Table of density and elastic constant C11 for crystals of space group P4/nmm

This entry collects the density and elastic constant C11 of 16 crystals of space group P4/nmm. The values are results of PBEsol calculations performed with VASP 6.6.1.

\begin{tabular}{lrr}
\hline
crystal & density (g/cm³) & C11 (GPa) \\
\hline
HfTaN & 14.59 & 380.45 \\
TaNi & 14.14 & 298.42 \\
HfCd & 11.72 & 167.95 \\
HfSiSe & 9.01 & 243.23 \\
LaAgSb2 & 7.98 & 120.81 \\
MoSeO & 7.10 & 180.45 \\
CsCdP & 5.33 & 63.40 \\
TiVSi & 5.02 & 195.63 \\
YClO & 4.75 & 170.26 \\
RbCdP & 4.74 & 69.55 \\
CsMgSb & 4.36 & 47.27 \\
LiBeSb & 4.34 & 121.55 \\
KCdP & 4.04 & 76.73 \\
KMgSb & 3.27 & 56.13 \\
SrMgSi & 3.08 & 94.55 \\
NaMgP & 2.05 & 88.26 \\
\hline
\end{tabular}

The values of elastic constant C11 lie between 47.27 GPa, found for CsMgSb, and 380.45 GPa, found for HfTaN. A tendency is apparent: the density is mostly higher in those crystals where the elastic constant C11 is higher. An exception is found in LiBeSb and CsCdP. The elastic constant C11 of LiBeSb is higher (121.55 GPa against 63.40 GPa), but its density, at 4.34 g/cm³, is lower than that of CsCdP, at 5.33 g/cm³.